### The change in volume per atom, maximum gap near the Fermi level and substitution energy of scandium-doped crystals

Using VASP and PBEsol, we calculated the change in volume per atom, maximum gap near the Fermi level and substitution energy for 12 scandium-doped crystals, and the table shows the results.

```
crystal     crystal structure                      defect  change in volume (%)  max. gap near the Fermi level (eV)  substitution energy (eV)
LaYAl2O6                 Imm2  Sc-doped, cell of 40 atoms                  -1.4                                 3.8                       1.2
LuNiSb           half-Heusler  Sc-doped, cell of 24 atoms                  -0.8                                 0.2                      -0.1
LuYO3                    P3m1  Sc-doped, cell of 30 atoms                  -0.6                                 4.2                       0.6
Al2GaIn3N6               P3m1  Sc-doped, cell of 36 atoms                  -0.6                                 0.4                      -3.5
ZrSiC2                   P3m1  Sc-doped, cell of 32 atoms                  -0.5                                 0.8                       0.8
ZrHf3O8                  Pmm2  Sc-doped, cell of 24 atoms                   0.1                                 4.3                       3.0
Ba2TiSnO6               Fm-3m  Sc-doped, cell of 40 atoms                   0.3                                 2.8                      -3.1
TiSiC2                   P3m1  Sc-doped, cell of 36 atoms                   1.1                                 0.5                       1.1
Ba2ZrSnO6              P4/mmm  Sc-doped, cell of 30 atoms                   1.2                                 1.8                       1.8
Al2GaN3                  P3m1  Sc-doped, cell of 48 atoms                   1.4                                 3.1                       0.1
GaAl3N4                    Pm  Sc-doped, cell of 32 atoms                   2.0                                 3.4                       0.1
Al2Ga3InN6                 Pm  Sc-doped, cell of 24 atoms                   2.7                                 1.5                      -0.1
```

Sc-doped Al2Ga3InN6 has the largest change in volume per atom in the table, at 2.7 %, and Sc-doped LaYAl2O6 the smallest, at -1.4 %. In this set, the maximum gap near the Fermi level does not follow the change in volume per atom in any obvious way. On average, the change in volume per atom is 1.4 % for the 4 crystals that contain gallium and -0.1 % for the others.

For these defects, which are neutral, the energies are given for atoms exchanged with the pure elements.